## Table of elastic constant C33, elastic constant C13 and volume per atom for crystals that contain strontium

PBEsol calculations in Quantum ESPRESSO gave the elastic constant C33, elastic constant C13 and volume per atom listed here for 16 crystals that contain strontium.

| crystal | structure | C33 (GPa) | C13 (GPa) | volume per atom (Å³) |
|---|---|---|---|---|
| SrPd5 | P6/mmm | 252.8 | 96.6 | 18.115 |
| Sr2ZrTiO6 | P4/mmm | 340.1 | 87.4 | 12.934 |
| SrMgF4 | R-3m | 139.8 | 70.0 | 12.947 |
| SrZnO2 | R-3m | 191.1 | 52.0 | 18.424 |
| SrWO4 | I4_1/a | 105.6 | 44.7 | 14.389 |
| SrZn5 | P6/mmm | 150.6 | 43.0 | 17.601 |
| SrAl4 | I4/mmm | 127.6 | 35.3 | 21.716 |
| Sr3SeS2 | P-3m1 | 83.1 | 34.1 | 27.593 |
| SrAuO2 | P4/mmm | 130.7 | 31.9 | 14.804 |
| Ba2SrCl6 | P-62m | 57.6 | 27.4 | 26.781 |
| Sr2ClF3 | R3m | 63.0 | 26.5 | 19.574 |
| SrPH | R3m | 63.3 | 24.7 | 19.940 |
| Sr2IN | R-3m | 85.0 | 24.4 | 26.042 |
| BaSrCl4 | P4/mmm | 65.0 | 22.1 | 29.573 |
| SrIn2H2 | P-3m1 | 47.2 | 17.2 | 18.709 |
| Sr2SbF | P4/mmm | 81.8 | 14.2 | 28.542 |

Sr2ZrTiO6 tops the table in elastic constant C33 with 340.1 GPa, while SrIn2H2 is at the bottom with 47.2 GPa. Where the elastic constant C13 is higher, the elastic constant C33 is usually higher too.

One exception is Ba2SrCl6 compared with Sr2SbF: a higher elastic constant C13 (27.4 GPa against 14.2 GPa), but a lower elastic constant C33 (57.6 GPa against 81.8 GPa). Crystals that contain oxygen (4 in the table) average 191.9 GPa in elastic constant C33, the rest 101.4 GPa.